### Densities of states near the Fermi level in a set of crystals of space group P4/mmm

For 13 crystals of space group P4/mmm, the table gives the densities of states near the Fermi level. These values come from calculations with AM05, carried out in SIESTA. The column for mean atomic mass is determined by the formula alone, not by the calculations.

```
crystal     mean atomic mass (u)  DOS within 0.2 eV of the Fermi level (states/eV per atom)
LiSc                        25.9                                                      1.186
SrZnH4                      26.2                                                      0.118
Sr2TiNbO6                   41.2                                                      0.208
CrMoN2                      44.0                                                      0.734
Al4Ni3Rh                    48.4                                                      0.513
FeNi                        57.3                                                      0.636
TiPd                        77.1                                                      1.173
NaSc2CuTe4                  85.9                                                      0.273
Hf2CN                       95.7                                                      0.214
In2TeS                      97.3                                                      0.377
ScHfRu2                    106.4                                                      0.430
Pt2SeS                     125.3                                                      0.493
CaSnBi2                    144.2                                                      0.536
```

Knowing the mean atomic mass of a crystal in this table tells us little about its density of states near the Fermi level.